Crystals of space group I4/mmm and their transverse speed of sound, minimum optical phonon frequency, elastic constant C11 and Poisson's ratio

Listed below are 19 crystals of space group I4/mmm together with their transverse speed of sound, minimum optical phonon frequency, elastic constant C11 and Poisson's ratio. These values were obtained from calculations with PET-OMat-S performed in UPET.

```
crystal     transverse speed of sound (km/s)  min. optical phonon at Γ (cm⁻¹)  C11 (GPa)  Poisson's ratio
Ta8Co                                    1.7                               84     262.78             0.38
BaCrSb2                                  1.8                             -102      65.29             0.27
Th2BiN2                                  1.9                               54     130.49             0.27
ZrV2Co2                                  2.2                              118     177.46             0.40
LaMn4In8                                 2.3                               69     210.59             0.37
AlCu8                                    2.5                              140     225.10             0.34
TiGa5Fe2                                 2.5                               98     155.97             0.31
NbW4                                     2.6                              105     447.15             0.32
Ni2Pd                                    2.7                              144     288.99             0.33
ThRu2Si2                                 3.1                              103     278.44             0.27
Hf2TiMoN4                                3.2                             -179     528.60             0.32
Al3Fe4                                   3.3                              129     152.87             0.27
HfCr2N3                                  3.3                               59     363.03             0.29
ZrHf3N4                                  3.3                               99     515.03             0.27
Al7CuRu8                                 3.4                               74     346.68             0.29
Hf2Nb2VN5                                3.5                             -114     417.33             0.30
ZrHf2CN2                                 3.8                              123     446.00             0.23
Hf2Nb2AlN5                               3.9                               69     475.23             0.27
Nb3V2N5                                  4.2                              -86     440.59             0.30
```

Among these crystals, BaCrSb2 had the lowest elastic constant C11 (65.29 GPa) and Hf2TiMoN4 the highest (528.60 GPa). A tendency was apparent for the elastic constant C11 to be higher in crystals whose transverse speed of sound was higher. An exception to this tendency was Al3Fe4: its transverse speed of sound was higher than that of Ta8Co (3.3 km/s against 1.7 km/s), yet its elastic constant C11 was lower (152.87 GPa against 262.78 GPa). Among the crystals in the table, 6 contain hafnium. Their mean elastic constant C11 was 457.54 GPa, while that of the others was 244.80 GPa. In the table of phonon frequencies, negative values denoted imaginary frequencies, which indicated that the structure was not stable in the form considered.